Data on crystals of space group P-6m2: density of states near the Fermi level and net spin moment per atom

For each of 11 crystals of space group P-6m2, the table gives the density of states near the Fermi level and net spin moment per atom as calculated with PBEsol in GPAW. The geometries were taken from an earlier relaxation with PBE.

| crystal | DOS within 0.2 eV of the Fermi level (states/eV per atom) | net moment per atom (μB) |
|---|---|---|
| TiCo4Ge | 1.1 | 0.001 |
| NbCrN2 | 0.7 | 0.140 |
| Al2CoCu | 0.5 | 0.193 |
| Cr3Co3Bi2 | 1.1 | 0.352 |
| Fe5Ni | 1.4 | 0.366 |
| Co2PdPtGe2 | 0.9 | 0.409 |
| AlCo6Mo | 1.3 | 0.564 |
| V3GeS4O | 0.6 | 0.723 |
| Cr3Fe3Bi2 | 1.0 | 0.893 |
| Fe3GeS4O | 1.1 | 1.215 |
| Co5Pd | 0.9 | 1.445 |

Of the crystals listed, Co5Pd has the largest net spin moment per atom (1.445 μB) and TiCo4Ge the smallest net spin moment per atom (0.001 μB). There is no evident connection here between net spin moment per atom and density of states near the Fermi level.

It should be borne in mind that calculations such as these do not establish whether the crystals can be made. Several exist only on paper.